Table of substitution energy, distance to the site's neighbours and change in volume per atom for a set of cadmium-doped crystals

Here are 19 cadmium-doped crystals with their substitution energy, distance to the site's neighbours and change in volume per atom. Every value was computed with PBE, and the runs were done in VASP 6.6.1.

| crystal | crystal structure | defect | substitution energy (eV) | mean distance to neighbours (Å) | change in volume (%) |
|---|---|---|---|---|---|
| Al5Ga2InN8 | P-42m | Cd-doped, cell of 32 atoms | 5.77 | 2.183 | 2.914 |
| AlGa4B3N8 | Pmm2 | Cd-doped, cell of 32 atoms | 4.27 | 2.112 | 2.500 |
| LiNbO3 | R-3 | Cd-doped, cell of 40 atoms | 3.65 | 2.314 | 2.706 |
| ScGaIn2O6 | R3 | Cd-doped, cell of 40 atoms | 3.57 | 2.277 | 2.431 |
| GaIn3O6 | R3 | Cd-doped, cell of 40 atoms | 3.55 | 2.271 | 2.460 |
| K2NaCl3 | P-3m1 | Cd-doped, cell of 24 atoms | 3.01 | 3.053 | 1.905 |
| ZnAl2Se4 | I-4 | Cd-doped, cell of 35 atoms | 2.08 | 2.646 | 0.832 |
| Al3As2P | Cm | Cd-doped, cell of 36 atoms | 1.70 | 2.593 | 1.169 |
| Li2NbCo3O8 | R-3m | Cd-doped, cell of 28 atoms | 1.36 | 2.268 | 6.580 |
| AlInS3 | R3c | Cd-doped, cell of 30 atoms | 1.26 | 2.690 | 0.031 |
| Al3NiCu | P3m1 | Cd-doped, cell of 30 atoms | 0.90 | 2.755 | 1.409 |
| GaInAs2 | R3m | Cd-doped, cell of 28 atoms | 0.81 | 2.669 | 1.082 |
| Al4CuPt | I422 | Cd-doped, cell of 24 atoms | 0.78 | 3.063 | 1.608 |
| MgAg | CsCl type | Cd-doped, cell of 32 atoms | 0.33 | 2.929 | 0.256 |
| LiAg2Sn | Heusler | Cd-doped, cell of 32 atoms | 0.27 | 2.965 | 1.010 |
| MgAl2 | Cmcm | Cd-doped, cell of 36 atoms | 0.07 | 3.020 | 1.025 |
| GaTe | NiAs type | Cd-doped, cell of 36 atoms | -0.04 | 3.032 | 0.504 |
| Ag2BrCl | Imma | Cd-doped, cell of 32 atoms | -0.06 | 2.753 | 2.394 |
| InAuTeSe | R3m | Cd-doped, cell of 28 atoms | -0.29 | 2.831 | -0.905 |

The substitution energy and the distance to the site's neighbours pull in opposite directions. A higher substitution energy usually means a smaller distance to the site's neighbours. Not every crystal fits, though. Cd-doped K2NaCl3 has a substitution energy of 3.01 eV against -0.06 eV for Cd-doped Ag2BrCl, but its distance to the site's neighbours, at 3.053 Å, is larger than the 2.753 Å of Cd-doped Ag2BrCl.

The mean distance to the site's neighbours is 2.282 Å among the 4 crystals that contain oxygen and 2.753 Å among the rest. Cd-doped Al4CuPt stands out with the largest distance to the site's neighbours in the table (3.063 Å), and Cd-doped AlGa4B3N8 has the smallest distance to the site's neighbours (2.112 Å). Defect energies are for neutral defects, with atoms exchanged with the pure elements.